# Table of density of states at the Fermi level, density, lattice parameter a and formation energy for crystals of space group Pm-3m that contain carbon

The table below lists the density of states at the Fermi level, density, lattice parameter a and formation energy of 7 crystals of space group Pm-3m that contain carbon. All values were calculated with PBE in the unnamed plane-wave code.

```
crystal  DOS at the Fermi level (states/eV per atom)  density (g/cm³)  a (Å)  formation energy (eV/atom)
Hf3NbC4                                        0.208            11.50   4.61                      -0.897
Zr3NbC4                                        0.223             6.86   4.65                      -0.848
Ta3NbC4                                        0.351            12.64   4.48                      -0.641
Pd4C                                           0.823            10.36   4.12                       0.227
Ru4C                                           1.233            10.82   4.00                       0.381
Pt4C                                           1.047            18.23   4.16                       0.452
Ir4C                                           1.244            19.27   4.07                       0.641
```

The density of states at the Fermi level and the lattice parameter a tend to run in opposite directions here. Where the density of states at the Fermi level is higher, the lattice parameter a is mostly smaller. Compare Zr3NbC4 with Hf3NbC4: the density of states at the Fermi level of Zr3NbC4 is higher (0.223 states/eV per atom against 0.208 states/eV per atom), while its lattice parameter a is larger (4.65 Å against 4.61 Å). This runs against the tendency. Of the crystals listed, 3 contain niobium. Their mean lattice parameter a is 4.58 Å, while that of the others is 4.09 Å. Among these crystals the lattice parameter a is largest for Zr3NbC4 and smallest for Ru4C, with values of 4.65 Å and 4.00 Å.

As a rule, PBE overestimates volumes slightly compared with measurement, so the densities come out slightly low.